# Calculated minimum optical phonon frequency and volume per atom for crystals of space group P3m1 that contain bromine

For 9 crystals of space group P3m1 that contain bromine, the minimum optical phonon frequency and volume per atom were calculated with PBE+D3(BJ) using VASP 6.6.1, and the results are given below.

```
crystal   min. optical phonon at Γ (cm⁻¹)  volume per atom (Å³)
TiPBr                              118.57                  20.7
ZrAsBr                              94.46                  25.4
Zn2AsBr                             30.20                  25.4
Cd2BrCl3                            23.91                  25.9
Ca2I3Br                             20.09                  37.5
Zn2SbBr                             19.33                  28.8
Zn2BrCl3                            18.70                  22.2
Pb2I3Br                             16.54                  40.3
Sn2I3Br                             15.65                  38.7
```

The calculated minimum optical phonon frequency was highest for TiPBr (118.57 cm⁻¹) and lowest for Sn2I3Br (15.65 cm⁻¹). Volume per atom and minimum optical phonon frequency tended to move in opposite directions: where the volume per atom was larger, the minimum optical phonon frequency was mostly lower.

One exception was Cd2BrCl3: its volume per atom was larger than that of Zn2BrCl3 (25.9 Å³ against 22.2 Å³), yet its minimum optical phonon frequency was higher (23.91 cm⁻¹ against 18.70 cm⁻¹). The volume per atom of ZrAsBr (25.4 Å³) was close to that of Cd2BrCl3 (25.9 Å³). Their minimum optical phonon frequency, however, was clearly different, at 94.46 cm⁻¹ and 23.91 cm⁻¹.